The table below lists the work function and density of states near the Fermi level of 7 films that contain germanium, all calculated with vdW-DF-C09 in SIESTA. Keep in mind that a different method, PBEsol, was used to relax the crystal structures before these calculations were done.

| crystal | crystal structure | film | work function (eV) | DOS within 0.2 eV of the Fermi level (states/eV per atom) |
|---|---|---|---|---|
| CoPtSiGe(110) | P4mm | 4.6 Å | 5.011 | 0.83 |
| Ti2SiGe(010) | Cmmm | 8.6 Å | 3.522 | 0.73 |
| MoSiGe(110) | I4mm | 4.6 Å | 4.253 | 0.72 |
| FeGe(10-10) | P6/mmm | 14.1 Å | 4.338 | 0.71 |
| NiPtGe(100) | Pmmn | 5.6 Å | 4.882 | 0.58 |
| SrNi2Ge2(100) | I4/mmm | 8.3 Å | 3.683 | 0.56 |
| Pt4SiGe2Sn(001) | – | 11 Å, Sn at the surface | 4.277 | 0.25 |

We looked for a connection between work function and density of states near the Fermi level in these data but found none that is clear.